### Crystals that contain tungsten: mean nearest-neighbour distance and density

For 11 crystals that contain tungsten, the mean nearest-neighbour distance and density shown below come from calculations with PET-OMAD-S+D3(BJ), run in UPET 0.3.1. Mean atomic mass comes straight from the formula rather than from the calculations.

\begin{tabular}{lrrr}
\hline
crystal & mean nearest-neighbour distance (Å) & density (g/cm³) & mean atomic mass (u) \\
\hline
WTeSe (Pnma) & 2.5767 & 10.21 & 130 \\
WMoSe4 (P-3m1) & 2.5058 & 8.79 & 99 \\
W2Mo2SeS7 (Pm) & 2.3911 & 7.15 & 72 \\
WSeS (C2/m) & 2.4273 & 9.18 & 98 \\
Sr2MgWO6 (I4/m) & 2.0557 & 6.63 & 48 \\
W2SeS3 (Pmn2\_1) & 2.4078 & 8.76 & 90 \\
WMoTeSe2S (Pm) & 2.4979 & 8.53 & 100 \\
W4Se7S (P3m1) & 2.4907 & 9.86 & 110 \\
W3MoSe5S3 (Cm) & 2.4377 & 8.79 & 95 \\
WSeS (P-6m2) & 2.4505 & 9.26 & 98 \\
TiWO5 (Pmm2) & 1.8640 & 6.34 & 45 \\
\hline
\end{tabular}

As a rule, mean nearest-neighbour distance and mean atomic mass rise together in this table. WMoSe4 and W4Se7S go against this tendency. WMoSe4 has the larger mean nearest-neighbour distance (2.5058 Å against 2.4907 Å), yet its mean atomic mass is lower than that of W4Se7S: 99 u compared with 110 u. WTeSe tops the list for mean nearest-neighbour distance with 2.5767 Å, while TiWO5 comes last with 1.8640 Å. Some of these crystals exist only on paper, and calculations of this kind cannot show which of them can be made.